Calculated bulk modulus and volume per atom of crystals that contain boron

I used UPET 0.3.1 with PET-MAD-S 1.6 to calculate the bulk modulus and volume per atom of 10 crystals that contain boron. The table collects the results. The mean atomic mass in the table is not a calculated result. It follows from the formula.

\begin{tabular}{lrrr}
\hline
crystal & bulk modulus (GPa) & mean atomic mass (u) & volume per atom (Å³) \\
\hline
InB3N4 (P3m1) & 249.48 & 25 & 8.0 \\
VWB4 (Pmma) & 252.47 & 46 & 8.2 \\
TaV2B6 (R-3m) & 241.28 & 39 & 8.2 \\
CuPdIr2B2 (Cc) & 220.27 & 96 & 12.0 \\
HfTiB2 (Pmc2\_1) & 161.82 & 62 & 11.8 \\
GaB5P6 (P31m) & 152.11 & 26 & 12.9 \\
BP (wurtzite) & 168.38 & 21 & 11.7 \\
GaIn2B3P3N3 (P31m) & 144.90 & 39 & 13.1 \\
MgHfB4 (Immm) & 161.90 & 41 & 9.7 \\
B2PN (P3m1) & 224.62 & 17 & 8.8 \\
\hline
\end{tabular}

Where the bulk modulus is higher, the volume per atom tends to be smaller. The tendency does not hold for CuPdIr2B2 and MgHfB4. The bulk modulus of CuPdIr2B2 is higher (220.27 GPa against 161.90 GPa), but its volume per atom (12.0 Å³) is larger than that of MgHfB4 (9.7 Å³). In this table the highest bulk modulus belongs to VWB4, with 252.47 GPa, and the lowest bulk modulus to GaIn2B3P3N3, with 144.90 GPa.